Using the unnamed code and PBEsol, the distance to the site's neighbours and density of states near the Fermi level were calculated for 7 point defects in crystals that contain oxygen, as listed in the table below.

\begin{tabular}{lrrrr}
\hline
crystal & crystal structure & defect & mean distance to neighbours (Å) & DOS within 0.4 eV of the Fermi level (states/eV per atom) \\
\hline
BaBiO3 & R-3 & Pb-doped, cell of 30 atoms & 2.1875 & 0.11 \\
CaCu2O3 & Pmmn & F-doped, cell of 48 atoms & 1.9905 & 0.31 \\
Sr2Cu3O5 & Cmmm & N-doped, cell of 40 atoms & 1.8742 & 0.32 \\
TaNb2WO8 & Cmm2 & 25\% Sb & 2.2710 & 0.35 \\
IrO2 & rutile & 12.5\% Se & 2.0172 & 0.46 \\
BaFeO3 & P6\_3/mmc & S-doped, cell of 30 atoms & 2.2044 & 0.28 \\
TiO & P-62m & 16.7\% Pb & 2.4930 & 0.37 \\
\hline
\end{tabular}

In this table, the distance to the site's neighbours and the density of states near the Fermi level show no clear relation. Of all the crystals listed, TiO with 16.7% Pb comes out with the largest distance to the site's neighbours (2.4930 Å), while N-doped Sr2Cu3O5 has the smallest (1.8742 Å).